### Work function, surface energy, density of states near the Fermi level and mean nearest-neighbour distance for films that contain molybdenum

The table lists work function, surface energy, density of states near the Fermi level and mean nearest-neighbour distance for 15 films that contain molybdenum. I calculated all values with PBEsol in VASP 6.6.1.

```json
[
  {"crystal": "Ni3Mo(100)", "crystal structure": "Pmmn", "film": "6.3 Å", "work function (eV)": 5.075, "surface energy (J/m²)": 2.593, "DOS within 0.2 eV of the Fermi level (states/eV per atom)": 1.004, "mean nearest-neighbour distance (Å)": 2.4577},
  {"crystal": "W2Mo(001)", "crystal structure": "Fmmm", "film": "13.4 Å", "work function (eV)": 4.880, "surface energy (J/m²)": 3.479, "DOS within 0.2 eV of the Fermi level (states/eV per atom)": 0.629, "mean nearest-neighbour distance (Å)": 2.6761},
  {"crystal": "Ta2WMo(010)", "crystal structure": "Immm", "film": "9.2 Å", "work function (eV)": 4.809, "surface energy (J/m²)": 2.868, "DOS within 0.2 eV of the Fermi level (states/eV per atom)": 0.765, "mean nearest-neighbour distance (Å)": 2.7140},
  {"crystal": "MoAs(11-20)", "crystal structure": "P6_3/mmc", "film": "6.6 Å", "work function (eV)": 4.747, "surface energy (J/m²)": 1.838, "DOS within 0.2 eV of the Fermi level (states/eV per atom)": 0.813, "mean nearest-neighbour distance (Å)": 2.4676},
  {"crystal": "FeMo2(11-20)", "crystal structure": "CdI2 type", "film": "4.3 Å", "work function (eV)": 4.691, "surface energy (J/m²)": 2.813, "DOS within 0.2 eV of the Fermi level (states/eV per atom)": 1.298, "mean nearest-neighbour distance (Å)": 2.4987},
  {"crystal": "MoAs2(100)", "crystal structure": "C2/m", "film": "11.8 Å", "work function (eV)": 4.554, "surface energy (J/m²)": 1.345, "DOS within 0.2 eV of the Fermi level (states/eV per atom)": 0.586, "mean nearest-neighbour distance (Å)": 2.5434},
  {"crystal": "RhMo(11-20)", "crystal structure": "WC type", "film": "8.2 Å", "work function (eV)": 4.491, "surface energy (J/m²)": 3.029, "DOS within 0.2 eV of the Fermi level (states/eV per atom)": 1.226, "mean nearest-neighbour distance (Å)": 2.6029},
  {"crystal": "TaMo2SbN2(110)", "crystal structure": "P4mm", "film": "8.7 Å", "work function (eV)": 4.448, "surface energy (J/m²)": 1.295, "DOS within 0.2 eV of the Fermi level (states/eV per atom)": 0.462, "mean nearest-neighbour distance (Å)": 2.1830},
  {"crystal": "WMo6(110)", "crystal structure": "C2/m", "film": "12.9 Å", "work function (eV)": 4.414, "surface energy (J/m²)": 3.368, "DOS within 0.2 eV of the Fermi level (states/eV per atom)": 0.777, "mean nearest-neighbour distance (Å)": 2.6215},
  {"crystal": "WMo(001)", "crystal structure": "P2_1/m", "film": "5.1 Å", "work function (eV)": 4.381, "surface energy (J/m²)": 3.633, "DOS within 0.2 eV of the Fermi level (states/eV per atom)": 1.084, "mean nearest-neighbour distance (Å)": 2.4820},
  {"crystal": "Nb3Mo4(110)", "crystal structure": "C2/m", "film": "8.7 Å", "work function (eV)": 4.331, "surface energy (J/m²)": 3.065, "DOS within 0.2 eV of the Fermi level (states/eV per atom)": 0.801, "mean nearest-neighbour distance (Å)": 2.6089},
  {"crystal": "WMo5(100)", "crystal structure": "C2/m", "film": "7.7 Å", "work function (eV)": 4.273, "surface energy (J/m²)": 3.393, "DOS within 0.2 eV of the Fermi level (states/eV per atom)": 0.980, "mean nearest-neighbour distance (Å)": 2.5657},
  {"crystal": "NbMo2(10-10)", "crystal structure": "P-3m1", "film": "11.6 Å", "work function (eV)": 4.062, "surface energy (J/m²)": 3.200, "DOS within 0.2 eV of the Fermi level (states/eV per atom)": 0.765, "mean nearest-neighbour distance (Å)": 2.6138},
  {"crystal": "WMo3N2(100)", "crystal structure": "Imm2", "film": "6.3 Å", "work function (eV)": 4.060, "surface energy (J/m²)": 2.363, "DOS within 0.2 eV of the Fermi level (states/eV per atom)": 0.659, "mean nearest-neighbour distance (Å)": 2.0624},
  {"crystal": "ZrIr2MoSi2(010)", "crystal structure": "Pmc2_1", "film": "7.2 Å", "work function (eV)": 3.959, "surface energy (J/m²)": 2.766, "DOS within 0.2 eV of the Fermi level (states/eV per atom)": 0.882, "mean nearest-neighbour distance (Å)": 2.4594}
]
```

The work function is largest for Ni3Mo(100), with 5.075 eV, and smallest for ZrIr2MoSi2(010), with 3.959 eV. In this table the work function does not follow the mean nearest-neighbour distance in any clear way.